## Maximum zone-centre phonon frequency without LO shift, formation energy and volume per atom of crystals that contain selenium

We used MACE with MACE-MPA-0 to calculate the maximum zone-centre phonon frequency without LO shift, formation energy and volume per atom of 18 crystals that contain selenium, and the table summarizes what came out. The mean atomic mass listed in the table is taken from the formula rather than from the calculations.

| crystal | structure | max. phonon at Γ, no LO shift (cm⁻¹) | formation energy (eV/atom) | mean atomic mass (u) | volume per atom (Å³) |
|---|---|---|---|---|---|
| Mn2BeSeS2 | P3m1 | 497.93 | -0.5677 | 43.66 | 19.92 |
| MgCu2GeSe2S2 | C2 | 316.61 | -0.5470 | 55.76 | 21.50 |
| NaLiV2Se4 | P2/m | 225.08 | -0.8675 | 55.96 | 20.43 |
| RbTiSeO | Pmm2 | 356.08 | -1.6298 | 57.08 | 26.52 |
| Li2CdSiSe4 | I-4 | 369.81 | -0.8367 | 58.78 | 25.04 |
| Mg3Zn2Se5 | C2/m | 249.21 | -0.9079 | 59.85 | 20.22 |
| Ge3SeS2 | P-3m1 | 235.00 | -0.1997 | 60.16 | 21.07 |
| Ti2GaCuSe6 | P4/mmm | 232.89 | -0.2633 | 70.28 | 23.76 |
| In3AgSe2N2 | P-4m2 | 468.64 | -0.1004 | 79.79 | 21.63 |
| MnZn5Te4Se2 | Cm | 207.73 | -0.5095 | 87.52 | 27.97 |
| Ba2ScNbSe6 | Fm-3m | 235.22 | -1.4123 | 88.63 | 28.13 |
| InSbSe3 | Immm | 153.28 | -0.1968 | 94.70 | 26.48 |
| GaHgSe2 | I-42m | 209.69 | -0.2361 | 107.06 | 26.92 |
| Cd2TeSe | P3m1 | 152.67 | -0.5497 | 107.85 | 33.50 |
| CdPb2Se3 | P-3m1 | 162.71 | -0.5390 | 127.29 | 27.77 |
| Pb2SeS | P2_1/m | 217.40 | -0.5582 | 131.36 | 28.75 |
| Hg2Pb3Se5 | C2/m | 133.74 | -0.3496 | 141.76 | 28.04 |
| Hg5PbTe5Se | P3m1 | 137.64 | -0.1911 | 160.59 | 37.91 |

The highest maximum zone-centre phonon frequency without LO shift in the table belongs to Mn2BeSeS2, at 497.93 cm⁻¹, while Hg2Pb3Se5 has the lowest, at 133.74 cm⁻¹. There is a general tendency for the maximum zone-centre phonon frequency without LO shift to be lower where the mean atomic mass is higher. In3AgSe2N2 and NaLiV2Se4 go against this tendency: with a mean atomic mass of 79.79 u, In3AgSe2N2 exceeds NaLiV2Se4 (55.96 u) in this respect, yet its maximum zone-centre phonon frequency without LO shift, 468.64 cm⁻¹, is higher than that of NaLiV2Se4, 225.08 cm⁻¹. The 4 crystals that contain lead have a mean maximum zone-centre phonon frequency without LO shift of 162.87 cm⁻¹, compared with 279.27 cm⁻¹ for the others.